The following table gives calculated values of outward shift of the neighbours, defect formation energy and maximum shift of a host atom for 8 point defects in crystals that contain silicon. All values were obtained with LDA in GPAW.

```
crystal	crystal structure	defect	mean outward shift of neighbours (Å)	defect formation energy (eV)	max. shift of a host atom (Å)
HfTi3Si8	C222	Hf-on-Ti antisite (site 1 of 2), cell of 24 atoms	0.052	0.4	0.067
Si2Ge3C	P3m1	C-on-Si antisite (site 1 of 2), cell of 24 atoms	-0.279	1.1	0.298
SiGe	Cm	Ge vacancy (site 6 of 6), cell of 35 atoms	-0.319	2.9	0.453
Si3Ge2C	I-4m2	Ge vacancy, cell of 29 atoms	-0.381	0.2	0.554
Si2GeSn	P-4m2	Sn-on-Si antisite, +2.4% biaxial strain in the (001) plane, cell of 32 atoms	0.158	-0.1	0.160
Si2Ge	P3m1	Ge vacancy (next to 4 Ge), cell of 35 atoms	-0.452	2.2	0.495
SiGe4	C2/m	Si-on-Ge antisite (site 2 of 4), cell of 30 atoms	-0.038	0.1	0.039
Si5Ge3	Amm2	Ge vacancy (site 2 of 2), cell of 31 atoms	-0.609	2.7	2.101
```

The outward shift of the neighbours is largest for the Sn-on-Si antisite in Si2GeSn, at 0.158 Å, and smallest for the Ge vacancy in Si5Ge3, at -0.609 Å. The outward shift of the neighbours and the maximum shift of a host atom move in opposite directions in most cases, though not in every pair of crystals. The Sn-on-Si antisite in Si2GeSn departs from this tendency. Its outward shift of the neighbours is larger than that of the Si-on-Ge antisite in SiGe4 (0.158 Å against -0.038 Å), yet its maximum shift of a host atom is larger (0.160 Å against 0.039 Å). Only neutral defects are treated here, and their energies are referenced to the pure elements with which atoms are exchanged.